### Calculated minimum direct gaps for crystals of space group P3m1 that contain nitrogen

We calculated the minimum direct gaps of 10 crystals of space group P3m1 that contain nitrogen with HSE06@PBE. The runs were done in GPAW 26.7.0. The table below collects the results. All structures had been relaxed with PBE before these calculations. The calculations do not produce the mean atomic mass. We obtain it from the formula of each crystal.

```
crystal,mean atomic mass (u),minimum direct gap (eV)
Al5GaN6,24,4.64
GaAl3N4,26,4.51
Al3Ga2InN6,35,2.19
ZnSiN2,30,2.07
Y3GaN4,49,2.05
Al5GaIn2N8,34,2.01
AlGa5In2N8,45,1.56
AlGa3In2N6,46,1.49
Al2Ga3In3N8,45,1.44
Ga2In3BN6,48,1.10
```

Al5GaN6 has the largest minimum direct gap in the table, at 4.64 eV. Ga2In3BN6 has the smallest, at 1.10 eV. Crystals with a higher mean atomic mass tend to have a smaller minimum direct gap. The trend is not strict. Y3GaN4 and Al2Ga3In3N8 form an exception. Y3GaN4 leads in mean atomic mass, with 49 u against 45 u. Its minimum direct gap is larger nonetheless, with 2.05 eV against 1.44 eV. The 6 crystals that contain indium have a mean minimum direct gap of 1.63 eV. The remaining crystals average 3.32 eV. These calculations do not show whether all of these crystals can be made. Some exist only on paper.